**Crystals of space group P-4m2: minimum optical phonon frequency, mean nearest-neighbour distance and elastic constant C11**

Here are minimum optical phonon frequency, mean nearest-neighbour distance and elastic constant C11 for 12 crystals of space group P-4m2. The calculations used PET-MAD-S 1.6 and were carried out in UPET 0.3.1. Mean atomic masses were not calculated by the method. They are taken from the formula.

| crystal | min. optical phonon at Γ (cm⁻¹) | mean nearest-neighbour distance (Å) | mean atomic mass (u) | C11 (GPa) |
|---|---|---|---|---|
| Al3Cu3N2F6 | 10.68 | 1.9387 | 29.54 | 157 |
| KTiCuN2 | 73.72 | 2.1782 | 35.70 | 166 |
| InBN2 | 244.41 | 1.7783 | 38.41 | 387 |
| LuNbN2F2 | 50.78 | 2.0694 | 55.65 | 277 |
| ZrHfN2F2 | 83.48 | 2.2269 | 55.95 | 319 |
| LuSbN2F2 | 93.31 | 2.0964 | 60.46 | 241 |
| Co2IN | 62.44 | 2.0381 | 64.69 | 124 |
| AlInAs2 | 76.83 | 2.5144 | 72.91 | 111 |
| ZrSnSe4 | 46.73 | 2.6423 | 87.64 | 62 |
| Y3AgAs2Te2 | 14.71 | 2.8126 | 97.45 | 43 |
| Y2CuAuSb4 | 22.14 | 2.9419 | 115.67 | 117 |
| CdPbSe2 | 24.77 | 2.7479 | 119.39 | 47 |

The elastic constant C11 ranges from 43 GPa for Y3AgAs2Te2 to 387 GPa for InBN2. The elastic constants C11 mostly run against the mean atomic masses. A crystal with a higher mean atomic mass usually has a lower elastic constant C11. ZrHfN2F2 and Al3Cu3N2F6 run against this tendency. The mean atomic mass of ZrHfN2F2 is higher, at 55.95 u against 29.54 u. Yet its elastic constant C11 is higher, at 319 GPa against 157 GPa. LuNbN2F2 and KTiCuN2 are a further exception. LuNbN2F2 has the higher mean atomic mass, at 55.65 u against 35.70 u. Its elastic constant C11 is still higher, at 277 GPa against 166 GPa.